# A table of minimum direct gap and volume per atom for crystals that contain silicon

Calculations with PBEsol, carried out in VASP 6.6.1, give the minimum direct gap and volume per atom of the 9 crystals that contain silicon listed below.

```
crystal    structure  minimum direct gap (eV)  volume per atom (Å³)
SiSn           P-3m1                     0.17                26.465
Si3As4          P31c                     0.25                22.766
Si3Ge11          R3m                     0.34                22.100
Os2Si3         P-4c2                     0.77                13.977
Si2Ge           Imm2                     0.93                20.834
SiGe3O8           P2                     2.56                 8.841
ZrHfSi2O8       C222                     3.68                11.314
SiGeO4          Ima2                     4.11                20.554
TiSi3O8         R-3m                     4.35                18.766
```

Where the minimum direct gap is larger, the volume per atom is mostly smaller. TiSi3O8 and SiGe3O8 run against this tendency: the minimum direct gap of TiSi3O8 is larger (4.35 eV against 2.56 eV), yet its volume per atom is larger (18.766 Å³ against 8.841 Å³). SiSn has the largest volume per atom in the table, 26.465 Å³, and SiGe3O8 the smallest volume per atom, 8.841 Å³.